The table below lists 6 crystals of space group Fdd2 with their mean nearest-neighbour distance and band gap, all calculated with PBE in the unnamed plane-wave code.

```
crystal	mean nearest-neighbour distance (Å)	band gap (eV)
Ag2O3	2.001	0.39
TaNb3Sb4	2.805	0.00
Ba3P4	2.659	0.49
RbPH2O4	1.463	5.19
WMo3N4	2.174	0.00
Al2O3	1.823	4.33
```

Of all the crystals listed, TaNb3Sb4 has the largest mean nearest-neighbour distance at 2.805 Å, while RbPH2O4 has the smallest at 1.463 Å. There is a tendency for a larger mean nearest-neighbour distance to come with a smaller band gap, with some exceptions. For Ba3P4 against Ag2O3 it works the other way: the larger mean nearest-neighbour distance belongs to Ba3P4 (2.659 Å against 2.001 Å), but the band gap of Ba3P4 is larger (0.49 eV against 0.39 eV).